# Computed net spin moments per atom of crystals of space group P4/mmm that contain aluminium

Below are the net spin moments per atom of 11 crystals of space group P4/mmm that contain aluminium. These were computed, not measured. We used LDA as run in SIESTA 5.4.2. The geometries came from an earlier relaxation with PBEsol. No calculation was needed for the mean atomic mass. The formula fixed it.

| crystal | net moment per atom (μB) | mean atomic mass (u) |
|---|---|---|
| AlFe2Co | 1.3 | 49 |
| Mn2ZnAl | 1.2 | 51 |
| MnAl2Ni3 | 0.7 | 47 |
| Mn3Al5Ag2 | 0.6 | 52 |
| AlCo2Cu | 0.3 | 52 |
| Al2CoAg | 0.1 | 55 |
| Al4CoNi2Rh | 0.0 | 48 |
| Al4CoNiRh2 | 0.0 | 54 |
| MnAl | 0.0 | 41 |
| Al2CoCu | 0.0 | 44 |
| Al6CoPtRh4 | 0.0 | 69 |

- Knowing the mean atomic mass did not help to predict the net spin moment per atom here. The two were not clearly related.
- The mean atomic mass was almost equal for Mn2ZnAl (51 u) and Mn3Al5Ag2 (52 u). The net spin moment per atom was not: 1.2 μB and 0.6 μB.
- Among the crystals that contain rhodium, 3 in all, the net spin moment per atom averaged 0.0 μB. The remaining crystals averaged 0.5 μB.

The results did not tell us which crystals can be made. Some of them exist only on paper.